### Calculated defect formation energy, maximum shift of a host atom and maximum gap near the Fermi level of point defects in crystals that contain carbon

Below are the defect formation energy, maximum shift of a host atom and maximum gap near the Fermi level of 11 point defects in crystals that contain carbon. All values were calculated with r2SCAN, using the unnamed plane-wave code.

```
crystal  crystal structure                                               defect  defect formation energy (eV)  max. shift of a host atom (Å)  max. gap near the Fermi level (eV)
Y2CS                  R-3m                     S interstitial, cell of 29 atoms                           1.3                          1.154                                0.49
SnC                 P6_3mc                    Sn interstitial, cell of 37 atoms                           8.2                          1.756                                0.58
ZrSiC2                P3m1  C vacancy (next to 1 Si and 3 Zr), cell of 31 atoms                           1.5                          0.147                                0.59
TiSi2C3              I-4m2                   C-on-Si antisite, cell of 54 atoms                           4.4                          0.261                                1.05
Si4SnC5              I-4m2            C vacancy (site 1 of 3), cell of 49 atoms                           4.9                          0.087                                1.07
MnCO3                 R-3c                          C vacancy, cell of 39 atoms                           5.1                          0.469                                1.12
Si3SnC4              P-43m                   Si-on-C antisite, cell of 64 atoms                           3.3                          0.263                                1.28
K2CO3                 C2/c                    Cu interstitial, cell of 37 atoms                           4.2                          1.447                                1.48
Si5SnC6               P3m1                  Si-on-Sn antisite, cell of 48 atoms                          -3.4                          0.234                                1.58
CaC2                I4/mmm                         Ca vacancy, cell of 47 atoms                           9.0                          0.125                                1.73
Y2CN2O2           P6_3/mmc                          C vacancy, cell of 41 atoms                           3.7                          0.586                                2.68
```

The highest defect formation energy belongs to the Ca vacancy in CaC2 (9.0 eV), the lowest defect formation energy to the Si-on-Sn antisite in Si5SnC6 (-3.4 eV). For these crystals, the defect formation energy gives no clear indication of the maximum gap near the Fermi level. Of the crystals in the table, 5 contain silicon. Their mean defect formation energy is 2.1 eV, against 5.2 eV for the remaining ones. The energies listed are those of neutral defects, where atoms are exchanged with the pure elements.